I used the unnamed code with PBEsol to calculate the volume per atom and net spin moment per atom of the 10 crystals of space group P4/mmm that contain oxygen in this table. I did not calculate the mean atomic mass. It is fixed by the formula of each crystal.

| crystal | volume per atom (Å³) | mean atomic mass (u) | net moment per atom (μB) |
|---|---|---|---|
| Gd4BiSbO4 | 19.9 | 102.37 | 2.789 |
| Ba2RuPbO6 | 14.5 | 67.89 | 0.273 |
| Sr2RuPbO6 | 13.8 | 57.95 | 0.243 |
| Ba2NbFeO6 | 13.0 | 51.94 | 0.386 |
| Ca3MnO4 | 12.8 | 29.90 | 0.625 |
| TaRuPb2O6 | 12.7 | 79.24 | 0.098 |
| Ba2VMnO6 | 11.8 | 47.65 | 0.303 |
| Mg14FeCuO16 | 9.4 | 22.36 | 0.139 |
| Mg14CoCuO16 | 9.3 | 22.46 | 0.102 |
| LiMg6MnO8 | 9.2 | 20.98 | 0.249 |

As a rule in this table, a higher mean atomic mass goes together with a larger volume per atom. An exception is TaRuPb2O6: its mean atomic mass is higher than that of Sr2RuPbO6 (79.24 u against 57.95 u), yet its volume per atom is smaller (12.7 Å³ against 13.8 Å³). I get the largest volume per atom for Gd4BiSbO4, at 19.9 Å³, and the smallest volume per atom for LiMg6MnO8, at 9.2 Å³.